## Crystals that contain aluminium, computed band gaps

The table holds calculated band gaps of 13 crystals that contain aluminium. Method: SCAN. Program: VASP. These calculations start from structures relaxed with another method, PBE. Unlike the other values, the mean atomic mass is fixed by the formula.

| crystal | mean atomic mass (u) | band gap (eV) |
|---|---|---|
| YAl3N4 (C2/m) | 28.23 | 2.297 |
| Al2Ga3As3P2 (R3m) | 54.98 | 1.174 |
| AlInSbAs (P3m1) | 84.62 | 0.000 |
| Hf8Al2C3N3 (P3m1) | 97.50 | 0.000 |
| AlIn3P4 (Amm2) | 61.92 | 1.319 |
| AlMo6Sn (Pm-3) | 90.17 | 0.000 |
| Al4CoNi2Pt (P4mm) | 59.92 | 0.000 |
| TaAl3 (I4/mmm) | 65.47 | 0.000 |
| AlFeBi2O6 (R3) | 59.68 | 1.700 |
| HfAl2PbO6 (Imm2) | 53.56 | 3.457 |
| LaLuAl2O6 (R32) | 46.38 | 5.480 |
| AlCo2Cu2 (I4/mmm) | 54.39 | 0.000 |
| NaAlMo2O8 (P2) | 30.82 | 2.598 |

A larger band gap mostly goes with a lower mean atomic mass. AlIn3P4 and AlCo2Cu2 break the trend. The band gap is larger for AlIn3P4 (1.319 eV) than for AlCo2Cu2 (0.000 eV). The mean atomic mass is higher for AlIn3P4 (61.92 u) than for AlCo2Cu2 (54.39 u). HfAl2PbO6 and YAl3N4 likewise do not follow the tendency. For HfAl2PbO6, the band gap is 3.457 eV. For YAl3N4, it is 2.297 eV. The mean atomic mass is 53.56 u for HfAl2PbO6 and 28.23 u for YAl3N4. So HfAl2PbO6 has the larger band gap, but its mean atomic mass is higher. 4 crystals contain oxygen. Their mean band gap is 3.309 eV. For the others it is 0.532 eV.